The following table covers 20 films that contain iron. Their work function and net spin moment per atom are not measured values but results of LDA calculations that I carried out with SIESTA. The geometry of each crystal comes from a prior relaxation with PBEsol.

```
crystal	crystal structure	film	work function (eV)	net moment per atom (μB)
Fe2Ni3(100)	C2/m	10.7 Å	4.3	1.47
Fe2Co(100)	Fmmm	7.0 Å	3.8	2.33
Fe2NiPt(110)	Pmmm	6.3 Å	5.2	1.67
FePd(11-20)	R-3m	8.0 Å	4.6	1.61
Fe3Sn(110)	Fm-3m	6.3 Å	4.6	1.79
Fe3Ni2Pt(100)	Cmmm	3.6 Å	4.9	1.78
Fe3W(111)	Cu3Au type	6.2 Å	5.2	0.71
AlFe(110)	CsCl type	10.3 Å	4.6	0.58
MnFeCo2(110)	P4mm	5.1 Å	4.7	2.20
NbFeCoSi(110)	F-43m	6.2 Å	4.3	0.00
Fe2PdPt(110)	Pmmm	8.7 Å	5.1	1.67
KFeCl3(001)	Pnma	14.2 Å	4.2	0.80
FeNi(10-10)	R-3m	4.3 Å	4.7	1.74
Fe2CoNi(110)	Pmmm	8.1 Å	5.0	1.85
KMnFeAs2(110)	Cmme	7.3 Å	3.8	0.72
FeCo2Ge(110)	Heusler	6.0 Å	4.9	1.18
FeSi(001)	P2_13	8.8 Å	4.6	0.25
MnFe2Ni3(001)	P2/m	6.1 Å	5.0	1.69
Fe2Co3Pt15(111)	–	11 Å, Fe at the surface	5.6	0.80
FeCoSi2(100)	P2_1	4.4 Å	4.7	0.50
```

The work function does not follow the net spin moment per atom in any evident way here.